## Films with (110) faces: density of states near the Fermi level and work function

This table brings together 7 films with (110) faces and reports their density of states near the Fermi level and work function, which we compute with BLYP in VASP. We take the geometries from an earlier relaxation with PBEsol.

```
crystal        crystal structure    film  DOS within 0.2 eV of the Fermi level (states/eV per atom)  work function (eV)
TiRu(110)              CsCl type   8.6 Å                                                       0.77               4.230
Al2RhRu(110)              P4/mmm   6.3 Å                                                       0.76               4.356
MoSiGe(110)                 I4mm   4.6 Å                                                       0.72               3.862
TiH2(110)               fluorite   6.2 Å                                                       0.66               2.983
Mn2PdPt(110)                Pmmm   8.9 Å                                                       0.47               4.267
ZrTi2N2O(110)               I4mm  10.9 Å                                                       0.45               2.198
BaCaSi4(110)              C222_1  13.0 Å                                                       0.30               2.432
```

As a rule, the crystals with the larger work function also show the higher density of states near the Fermi level. Mn2PdPt(110) and MoSiGe(110) run against this trend: Mn2PdPt(110) has the larger work function (4.267 eV against 3.862 eV), yet its density of states near the Fermi level is lower, 0.47 states/eV per atom against 0.72 states/eV per atom. The work function hardly separates TiRu(110) from Mn2PdPt(110), at 4.230 eV and 4.267 eV, while the density of states near the Fermi level does, at 0.77 states/eV per atom and 0.47 states/eV per atom. At the top of the range in density of states near the Fermi level stands TiRu(110) with 0.77 states/eV per atom. At the bottom stands BaCaSi4(110) with 0.30 states/eV per atom.